Calculated values of distance to the site's neighbours and change in volume per atom are reported here for 14 point defects in crystals that contain copper. All calculations used MACE-MPA-0 as implemented in MACE 0.3.16.

```
crystal,crystal structure,defect,mean distance to neighbours (Å),change in volume (%)
Cu2O,Cmme,"Cl-doped, +2.4% biaxial strain in the (110) plane, cell of 24 atoms",2.213,5.627
Ti2CuAu,P4mm,25% Zr,2.982,5.042
BaCu2O2,I4_1/amd,"Se-doped, cell of 30 atoms",2.243,4.378
Be2Cu,cubic Laves,12.5% Pd,2.524,1.958
ZnCuAgSnSe4,I-4,"Bi-doped, cell of 32 atoms",2.817,1.342
LiCuPd2,Heusler,"In-doped, cell of 32 atoms",2.709,0.901
Al3Cu5,C2/m,"Fe-doped, cell of 24 atoms",2.633,0.023
CaTi4Cu3O12,Im-3,12.5% Fe,2.030,-0.009
Co2Cu3,R-3m,25% Ni,2.520,-0.194
Co5Cu,P-62m,25% Ni,2.485,-0.351
Cu2ZnSnS4,I-42m,"Ta-doped, cell of 32 atoms",2.333,-0.425
ZnCu,CsCl type,25% Li,2.561,-0.599
CoCu2Pt3,P3m1,16.7% Ir,2.713,-0.690
GaCuSe2,I-42d,"Ni-doped, cell of 40 atoms",2.346,-1.139
```

The largest distance to the site's neighbours in the table belongs to Ti2CuAu with 25% Zr (2.982 Å), the smallest to CaTi4Cu3O12 with 12.5% Fe (2.030 Å). Sorting the entries by change in volume per atom does not produce any clear trend in distance to the site's neighbours. Of the crystals listed, 3 contain oxygen. Their mean distance to the site's neighbours is 2.162 Å, against 2.602 Å for the others.